The table below lists the ionisation energy, band gap, electron affinity and mean nearest-neighbour distance of 15 films with (110) faces, all calculated with r2SCAN in VASP.

| crystal | crystal structure | film | ionisation energy (eV) | band gap (eV) | electron affinity (eV) | mean nearest-neighbour distance (Å) |
|---|---|---|---|---|---|---|
| SiO2(110) | rutile | 11.9 Å | 8.338 | 4.8 | 3.5 | 1.7248 |
| LuPO4(110) | I4_1/amd | 9.6 Å | 7.834 | 5.3 | 2.5 | 1.6561 |
| MgO(110) | zinc blende | 11.4 Å | 5.736 | 3.5 | 2.2 | 1.9343 |
| ZnSe(110) | zinc blende | 11.9 Å | 5.954 | 2.2 | 3.7 | 2.4146 |
| GaAs(110) | zinc blende | 16.0 Å | 5.141 | 1.2 | 4.0 | 2.4420 |
| HfO2(110) | I4_1/amd | 4.2 Å | 5.571 | 3.4 | 2.2 | 1.9499 |
| AlN(110) | zinc blende | 7.7 Å | 5.636 | 2.8 | 2.8 | 1.8362 |
| RbKIBr(110) | P4/mmm | 6.9 Å | 6.038 | 4.8 | 1.2 | 3.4458 |
| InSb(110) | zinc blende | 13.8 Å | 4.738 | 0.8 | 4.0 | 2.8269 |
| BP(110) | zinc blende | 14.4 Å | 5.696 | 0.6 | 5.1 | 1.9387 |
| AlInP2(110) | I-42d | 6.0 Å | 5.682 | 1.0 | 4.7 | 2.3780 |
| HgS(110) | zinc blende | 4.2 Å | 5.747 | 1.5 | 4.3 | 2.4748 |
| KCl(110) | CsCl type | 15.9 Å | 5.848 | 5.1 | 0.7 | 3.2441 |
| Al2InN3(110) | Cmc2_1 | 14.7 Å | 5.531 | 2.1 | 3.4 | 1.9076 |
| BaSe(110) | rock salt | 11.6 Å | 3.912 | 1.9 | 2.0 | 3.2260 |

On the whole, the electron affinity and the band gap move in opposite directions: a larger electron affinity tends to come with a smaller band gap. The trend breaks for SiO2(110) and BaSe(110). SiO2(110) has an electron affinity of 3.5 eV and BaSe(110) one of 2.0 eV, yet the band gap is 4.8 eV for SiO2(110) and 1.9 eV for BaSe(110), so larger for SiO2(110). If we split the table, the 3 crystals that contain phosphorus average 4.1 eV in electron affinity, and the remaining ones 2.8 eV. Of all crystals in the table, BP(110) has the largest electron affinity (5.1 eV) and KCl(110) the smallest electron affinity (0.7 eV).